This table covers 11 crystals of space group Fm-3m that contain copper. It gives their density and lattice parameter a, calculated with PBE. The program was VASP 6.6.1. Unlike the other columns, the mean atomic mass follows from the formula.

```
crystal  mean atomic mass (u)  density (g/cm³)  a (Å)
Cu3C                     50.7             7.91   5.54
Cu                       63.5             7.31   5.57
Mn3Cu                    57.1             8.56   5.62
Cu3Ru                    72.9             9.54   5.88
CuMo3                    87.8             9.71   6.22
CuW3                    153.8            16.69   6.26
Ta3Cu                   151.6            14.91   6.47
Sc3Cu                    49.6             3.98   6.91
AlCu6                    58.3             7.16   7.23
CuPt7                   178.6            19.54   7.86
Al7Cu                    31.6             3.34   7.95
```

The lattice parameter a is largest for Al7Cu, 7.95 Å, and smallest for Cu3C, 5.54 Å. Sorting by lattice parameter a gives no clear order in the density. A close lattice parameter a does not imply a close density. For CuPt7 the values are 7.86 Å and 19.54 g/cm³. For Al7Cu they are 7.95 Å and 3.34 g/cm³.